Calculated minimum optical phonon frequency and Poisson's ratio for crystals that contain nitrogen

Below you find the minimum optical phonon frequency and Poisson's ratio for 12 crystals that contain nitrogen. The numbers are calculated values. We used MACE-MPA-0 in MACE 0.3.16.

| crystal | min. optical phonon at Γ (cm⁻¹) | Poisson's ratio |
|---|---|---|
| Ga4InN5 (I-4) | 143.7 | 0.254 |
| TaNbN2 (Pc) | 117.6 | 0.310 |
| Ti2NbVN4 (R3m) | 105.2 | 0.290 |
| ZrHf2CrN4 (Pmm2) | 85.4 | 0.299 |
| Zr2Hf3N5 (R-3m) | 70.6 | 0.287 |
| EuSnN2 (P3m1) | 67.8 | 0.454 |
| YGa5N6 (Cm) | 66.3 | 0.336 |
| Zr3HfW2N6 (P-3m1) | 47.8 | 0.326 |
| HfCr2WN4 (P3m1) | 42.5 | 0.318 |
| SiGePbN4 (Pm) | 38.9 | 0.342 |
| VSb3N5 (Cm) | 38.6 | 0.385 |
| VBeN2 (P6_3/mmc) | -125.7 | 0.336 |

Crystals with a higher Poisson's ratio tend to have a lower minimum optical phonon frequency. EuSnN2 and VBeN2 break the pattern. EuSnN2 has the higher Poisson's ratio, at 0.454 against 0.336. Its minimum optical phonon frequency, 67.8 cm⁻¹, is higher than the -125.7 cm⁻¹ of VBeN2. TaNbN2 against Zr2Hf3N5 breaks the tendency too. The Poisson's ratio is 0.310 for TaNbN2 and 0.287 for Zr2Hf3N5, so TaNbN2 has the higher Poisson's ratio. Even so, TaNbN2 has the higher minimum optical phonon frequency, with 117.6 cm⁻¹ against 70.6 cm⁻¹. Here is a pair with almost the same Poisson's ratio: SiGePbN4 at 0.342, VBeN2 at 0.336. The minimum optical phonon frequency tells them apart. It is 38.9 cm⁻¹ for SiGePbN4 and -125.7 cm⁻¹ for VBeN2.

Look at the table of phonon frequencies. A negative value there stands for an imaginary frequency. An imaginary frequency means the structure is not stable in this form.